Here you find 10 elemental crystals with their volume per atom and density, all calculated with r2SCAN using the unnamed plane-wave code.

| crystal | volume per atom (Å³) | density (g/cm³) |
|---|---|---|
| Zr (R-3m) | 23.6 | 6.4 |
| In (fcc) | 26.3 | 7.2 |
| Ru (Pm-3n) | 13.9 | 12.1 |
| Te (Pm-3m) | 32.4 | 6.5 |
| Sc (P6/mmm) | 24.7 | 3.0 |
| Sr (Pm-3n) | 56.9 | 2.6 |
| Gd (bcc) | 33.6 | 7.8 |
| Au (Cmcm) | 17.6 | 18.6 |
| Na (Cmcm) | 37.8 | 1.0 |
| Pd (Pm-3n) | 15.3 | 11.5 |

On the whole, density falls as volume per atom rises in this table, though not in every case. There are exceptions, such as Gd and Zr: Gd has the larger volume per atom (33.6 Å³ against 23.6 Å³), yet its density is higher (7.8 g/cm³ against 6.4 g/cm³). Although Gd has the larger volume per atom, it is the denser of the two. Its mean atomic mass is 157 u, compared with 91 u for Zr, and that heavier mass is the whole reason.